## Table of calculated surface energy and mean nearest-neighbour distance for films with (100) faces that contain arsenic

We calculated the surface energy and mean nearest-neighbour distance of 10 films with (100) faces that contain arsenic using PET-OMat-S+D3(BJ) as implemented in UPET, and the results are collected in the following table.

```
crystal          crystal structure    film  surface energy (J/m²)  mean nearest-neighbour distance (Å)
AlGa2As2N(100)               I-4m2   3.8 Å                   0.68                                2.156
In2AsN(100)                 Pmn2_1   3.9 Å                   0.55                                2.204
Al4GaAs5(100)                 Imm2   4.0 Å                   0.79                                2.415
Ga6Sb2AsP3(100)                 C2  12.3 Å                   0.73                                2.419
AlIn2AsP2(100)                Imm2   8.3 Å                   0.85                                2.434
AlGa2SbAs2(100)              I-4m2   8.4 Å                   0.77                                2.491
TaAs(100)                   I4_1md   8.6 Å                   2.94                                2.570
K2NiAs2(100)                  Cmcm   6.4 Å                   0.41                                2.682
KMgAs(100)                  P4/nmm   6.9 Å                   0.72                                2.857
K5Sr2As3(100)               I4/mmm  10.8 Å                   0.46                                3.244
```

Comparing the surface energy with the mean nearest-neighbour distance, we find no clear trend in this table. The surface energy ranges from 0.41 J/m² for K2NiAs2(100) to 2.94 J/m² for TaAs(100).